### Calculated density, minimum direct gap, Poisson's ratio and Young's modulus of crystals of space group Pmn2_1 that contain oxygen

The table lists the density, minimum direct gap, Poisson's ratio and Young's modulus of 8 crystals of space group Pmn2_1 that contain oxygen. All values were calculated with PBEsol in the unnamed plane-wave code.

| crystal | density (g/cm³) | minimum direct gap (eV) | Poisson's ratio | Young's modulus (GPa) |
|---|---|---|---|---|
| ScTaO4 | 4.1 | 4.2 | 0.3968 | 69 |
| ZrGeO4 | 5.7 | 2.0 | 0.2902 | 272 |
| HfSiO4 | 7.4 | 2.9 | 0.2783 | 325 |
| HfGeO4 | 8.0 | 2.1 | 0.2856 | 288 |
| YTaO4 | 4.3 | 4.5 | 0.4172 | 51 |
| YScO3 | 5.3 | 2.2 | 0.3215 | 170 |
| TiWO5 | 5.7 | 1.5 | 0.3420 | 144 |
| LuTaO4 | 5.5 | 4.4 | 0.4071 | 60 |

The Young's modulus is highest for HfSiO4 and lowest for YTaO4. The two values are 325 GPa and 51 GPa. Every crystal's rank in Poisson's ratio is the mirror of its rank in Young's modulus. Group 1: the 3 crystals that contain tantalum, mean Young's modulus 60 GPa. Group 2: all others, mean Young's modulus 240 GPa.